The rows hold 8 crystals that contain thallium. Their minimum direct gaps are calculated values, obtained with WC in FLEUR MaX-R8.1. All crystal structures had been relaxed with PBEsol before these calculations. The mean atomic mass was not computed. It is read off the chemical formula.

| crystal | structure | minimum direct gap (eV) | mean atomic mass (u) |
|---|---|---|---|
| Rb2ScTlCl6 | Fm-3m | 3.2 | 63 |
| KTlO2 | R-3m | 1.1 | 69 |
| NaTlF2 | R-3m | 2.8 | 66 |
| TlSnF3 | cubic perovskite | 1.5 | 76 |
| NaZn2TlF6 | Pmm2 | 4.3 | 47 |
| Tl2BrF | P4/mmm | 1.3 | 127 |
| TlF | rock salt | 1.8 | 112 |
| Cs3TlCl6 | Fm-3m | 2.7 | 82 |

NaZn2TlF6 has the largest minimum direct gap in the table, 4.3 eV. KTlO2 has the smallest minimum direct gap, 1.1 eV. Where the mean atomic mass is higher, the minimum direct gap is mostly smaller. TlF breaks the tendency. With 112 u, its mean atomic mass is higher than the 69 u of KTlO2. Its minimum direct gap of 1.8 eV is larger than the 1.1 eV of KTlO2.